Change in volume per atom, distance to the site's neighbours and density of states near the Fermi level of point defects in crystals that contain nitrogen

We calculated the change in volume per atom, distance to the site's neighbours and density of states near the Fermi level of 11 point defects in crystals that contain nitrogen. The method was PBE, and the program was ABINIT 10.8.3.

```
crystal,crystal structure,defect,change in volume (%),mean distance to neighbours (Å),DOS within 0.4 eV of the Fermi level (states/eV per atom)
In4SbP2N,Pmm2,25% Sn,1.181,2.31,0.129
AlGa5PN5,P3m1,20% O,3.219,2.07,0.137
Al2Ga4PN5,P3m1,20% O,2.553,1.99,0.167
TaWN2,Pmc2_1,25% C,0.655,2.22,0.245
ZrHfN2,P-6m2,16.7% C,1.335,2.27,0.263
ZrN,I4/mmm,"25% C, −3% biaxial strain in the (001) plane",1.190,2.25,0.267
HfN,rock salt,12.5% Zr,0.418,2.30,0.288
Ti2CN,R-3m,25% O,0.442,2.20,0.341
HfTi2CN2,P3m1,"25% Nb, +1% biaxial strain in the (0001) plane",1.112,2.23,0.354
Ta3Cr3W2N4,P4mm,25% C,0.767,2.20,0.399
ZrTiVN3,P-3m1,16.7% S,8.543,2.66,0.653
```

- The density of states near the Fermi level does not follow the distance to the site's neighbours in any clear way here.
- Group the crystals that contain zirconium. There are 3 of them, with a mean distance to the site's neighbours of 2.39 Å. The others average 2.19 Å.
- The distance to the site's neighbours ranges from 1.99 Å for Al2Ga4PN5 with 20% O to 2.66 Å for ZrTiVN3 with 16.7% S.